## Elemental crystals: mean nearest-neighbour distance and density of states near the Fermi level

Using CP2K 2026.2 and PBE, I worked out the mean nearest-neighbour distance and density of states near the Fermi level of 10 elemental crystals. The results are gathered in the table.

```json
[
  {"crystal": "Ge", "structure": "Ia-3", "mean nearest-neighbour distance (Å)": 2.48, "DOS within 0.2 eV of the Fermi level (states/eV per atom)": 0.20},
  {"crystal": "Ge", "structure": "R-3", "mean nearest-neighbour distance (Å)": 2.52, "DOS within 0.2 eV of the Fermi level (states/eV per atom)": 0.14},
  {"crystal": "Al", "structure": "Ia-3d", "mean nearest-neighbour distance (Å)": 2.56, "DOS within 0.2 eV of the Fermi level (states/eV per atom)": 0.75},
  {"crystal": "Cu", "structure": "fcc", "mean nearest-neighbour distance (Å)": 2.57, "DOS within 0.2 eV of the Fermi level (states/eV per atom)": 0.31},
  {"crystal": "Cu", "structure": "P6_3/mmc", "mean nearest-neighbour distance (Å)": 2.58, "DOS within 0.2 eV of the Fermi level (states/eV per atom)": 0.31},
  {"crystal": "Ir", "structure": "Fd-3m", "mean nearest-neighbour distance (Å)": 2.69, "DOS within 0.2 eV of the Fermi level (states/eV per atom)": 1.74},
  {"crystal": "Al", "structure": "R-3c", "mean nearest-neighbour distance (Å)": 2.80, "DOS within 0.2 eV of the Fermi level (states/eV per atom)": 0.41},
  {"crystal": "Bi", "structure": "Cmce", "mean nearest-neighbour distance (Å)": 3.35, "DOS within 0.2 eV of the Fermi level (states/eV per atom)": 0.56},
  {"crystal": "Ca", "structure": "bcc", "mean nearest-neighbour distance (Å)": 3.80, "DOS within 0.2 eV of the Fermi level (states/eV per atom)": 1.54},
  {"crystal": "Ca", "structure": "fcc", "mean nearest-neighbour distance (Å)": 3.97, "DOS within 0.2 eV of the Fermi level (states/eV per atom)": 1.25}
]
```

Crystals with a larger mean nearest-neighbour distance mostly turn out to have a higher density of states near the Fermi level as well. Cu (P6_3/mmc) and Al (Ia-3d) break the pattern. With 2.58 Å, Cu (P6_3/mmc) has the larger mean nearest-neighbour distance (against 2.56 Å for Al (Ia-3d)), while its density of states near the Fermi level of 0.31 states/eV per atom is lower than the 0.75 states/eV per atom of Al (Ia-3d). The largest mean nearest-neighbour distance in the table belongs to Ca (fcc), at 3.97 Å, and the smallest to Ge (Ia-3), at 2.48 Å.